### Maximum atomic spin moment and change in volume per atom for a set of point defects in crystals that contain lutetium

The table lists maximum atomic spin moment and change in volume per atom for 12 point defects in crystals that contain lutetium. All values were calculated with PBEsol in VASP.

<table>
<tr><th>crystal</th><th>crystal structure</th><th>defect</th><th>max. spin moment of an atom (μB)</th><th>change in volume (%)</th></tr>
<tr><td>NaLuS2</td><td>R-3m</td><td>As-doped, cell of 28 atoms</td><td>0.25</td><td>1.12</td></tr>
<tr><td>LuYF6</td><td>P2/m</td><td>Hf-doped, cell of 32 atoms</td><td>0.68</td><td>-1.63</td></tr>
<tr><td>LuH3O3</td><td>P6_3</td><td>Ti-doped, cell of 28 atoms</td><td>0.87</td><td>-0.65</td></tr>
<tr><td>LuFe2</td><td>cubic Laves</td><td>25% Ta</td><td>1.72</td><td>-2.75</td></tr>
<tr><td>GdLuO3</td><td>P3m1</td><td>16.7% Ca</td><td>6.75</td><td>0.86</td></tr>
<tr><td>LuCu2O4</td><td>I4_1/a</td><td>Hg-doped, cell of 28 atoms</td><td>0.27</td><td>3.40</td></tr>
<tr><td>LuScTi2O7</td><td>C2</td><td>16.7% V</td><td>0.83</td><td>-0.49</td></tr>
<tr><td>LuAgO2</td><td>R-3m</td><td>Pb-doped, cell of 28 atoms</td><td>0.19</td><td>1.25</td></tr>
<tr><td>CeLuMgGe2</td><td>Cmmm</td><td>12.5% Si</td><td>0.43</td><td>-0.45</td></tr>
<tr><td>LuAl3O6</td><td>R3</td><td>Ge-doped, cell of 40 atoms</td><td>0.33</td><td>1.29</td></tr>
<tr><td>LaLuSi2O7</td><td>C2</td><td>25% Al</td><td>0.20</td><td>1.30</td></tr>
<tr><td>LuYO3</td><td>P3m1</td><td>Ba-doped, +1% biaxial strain in the (0001) plane, cell of 30 atoms</td><td>0.11</td><td>3.41</td></tr>
</table>

As a rule, the entries with a larger change in volume per atom are those with a smaller maximum atomic spin moment. GdLuO3 with 16.7% Ca and Hf-doped LuYF6 go against this: GdLuO3 with 16.7% Ca has the larger change in volume per atom of the two (0.86 % against -1.63 %), yet its maximum atomic spin moment is larger, 6.75 μB against 0.68 μB. Maximum atomic spin moment ranges from 0.11 μB for Ba-doped LuYO3 up to 6.75 μB for GdLuO3 with 16.7% Ca.